### Band gap, volume per atom and formation energy in a set of crystals that contain cadmium

Here we have calculated the band gap, volume per atom and formation energy for 20 crystals that contain cadmium, using r2SCAN as the method and VASP 6.6.1 as the program, and collected the results in a table. The mean atomic mass is listed only for comparison, since it can be found from the formula without any calculation.

| crystal | structure | band gap (eV) | mean atomic mass (u) | volume per atom (Å³) | formation energy (eV/atom) |
|---|---|---|---|---|---|
| Cd5HgTe3S3 | P3m1 | 0.00 | 103.47 | 30.28 | −0.537 |
| CdCo7O8 | P3m1 | 0.00 | 40.81 | 12.24 | −1.117 |
| TiCd | CsCl type | 0.00 | 80.14 | 18.51 | 0.060 |
| Cd3TeSe2 | P2/m | 0.00 | 103.80 | 24.94 | −0.538 |
| CdHg4Te5 | I-4m2 | 0.00 | 155.28 | 35.54 | −0.263 |
| CdHg4Te4Se | I-4 | 0.00 | 150.41 | 34.27 | −0.271 |
| GaCd2AgO4 | Ama2 | 0.00 | 58.30 | 15.03 | −1.224 |
| Cd4TeS3 | Pm-3m | 0.00 | 84.18 | 22.46 | −0.550 |
| CdHg2SnTe4 | Pmmm | 0.00 | 142.84 | 29.09 | −0.197 |
| Nb2Cd3Sb4 | P-43m | 0.00 | 112.23 | 29.22 | 0.197 |
| HgCdTe2 | Cm | 0.24 | 142.05 | 35.45 | −0.376 |
| Cd2TeSe | P6_3mc | 0.64 | 107.85 | 32.02 | −0.638 |
| MgCdGe2As4 | I-4 | 0.70 | 72.71 | 24.95 | −0.261 |
| Cd4SiGe3As4P4 | P1 | 0.86 | 69.95 | 23.50 | −0.174 |
| ZnCd3Se4 | Amm2 | 1.08 | 89.81 | 27.27 | −0.759 |
| Zn2Cd3Te5 | R3m | 1.19 | 110.60 | 32.52 | −0.545 |
| Zn2Cd3Te5 | Imm2 | 1.29 | 110.60 | 32.41 | −0.555 |
| GaCd2AgS4 | Pmn2_1 | 1.56 | 66.33 | 23.49 | −0.719 |
| CsCdBr3 | P6_3/mmc | 3.56 | 97.01 | 35.22 | −1.605 |
| Hf4ZnCdO10 | Amm2 | 4.14 | 65.73 | 13.76 | −3.244 |

Of all the crystals listed, CdHg4Te5 has the largest volume per atom (35.54 Å³) and CdCo7O8 the smallest (12.24 Å³). The volume per atom and the mean atomic mass generally go up together here: where the volume per atom is larger, the mean atomic mass is usually higher too. We should not expect the rule to hold for every pair. For CsCdBr3 and CdHg2SnTe4, the volume per atom values are 35.22 Å³ and 29.09 Å³, so CsCdBr3 has the larger one, but the mean atomic mass values are 97.01 u and 142.84 u, and the mean atomic mass of CsCdBr3 is lower.